Below are 14 crystals of space group R3m. For each, the table gives formation energy, density and mean nearest-neighbour distance as calculated with PET-OMAD-S in UPET 0.3.1.

| crystal | formation energy (eV/atom) | density (g/cm³) | mean nearest-neighbour distance (Å) |
|---|---|---|---|
| SiSn3Pb6 | 0.25 | 7.33 | 2.8473 |
| In3BAs2P2 | 0.04 | 5.09 | 2.3556 |
| In2BiP | 0.01 | 6.26 | 2.6397 |
| AlGa2In2Sb5 | -0.09 | 5.38 | 2.6861 |
| Al2Ga2Sb3As | -0.15 | 4.81 | 2.5809 |
| Ga2In5P7 | -0.23 | 4.62 | 2.4679 |
| Ga4SbAs3 | -0.24 | 5.38 | 2.4718 |
| Ti2Ta2NbSi5 | -0.31 | 7.04 | 2.5288 |
| Al4SbAsP2 | -0.37 | 3.31 | 2.4180 |
| Al2Ga3P5 | -0.47 | 3.43 | 2.3587 |
| HfSiGe4N8 | -0.48 | 7.02 | 1.9297 |
| TiNbSiC | -0.70 | 5.66 | 2.2721 |
| Zr3HfWC5 | -0.77 | 9.63 | 2.2777 |
| Zn5SeS4 | -0.79 | 4.47 | 2.3283 |

- The largest mean nearest-neighbour distance is that of SiSn3Pb6, at 2.8473 Å. The smallest mean nearest-neighbour distance is that of HfSiGe4N8, at 1.9297 Å.
- The formation energy follows the mean nearest-neighbour distance in most cases. A larger mean nearest-neighbour distance tends to mean a higher formation energy.
- An example that breaks the trend is Ti2Ta2NbSi5, whose mean nearest-neighbour distance of 2.5288 Å is larger than the 2.3556 Å of In3BAs2P2, but whose formation energy of -0.31 eV/atom is lower than the 0.04 eV/atom of In3BAs2P2.
- In3BAs2P2 and Zn5SeS4 have nearly the same mean nearest-neighbour distance, 2.3556 Å and 2.3283 Å. Their formation energy differs clearly: 0.04 eV/atom for In3BAs2P2, -0.79 eV/atom for Zn5SeS4.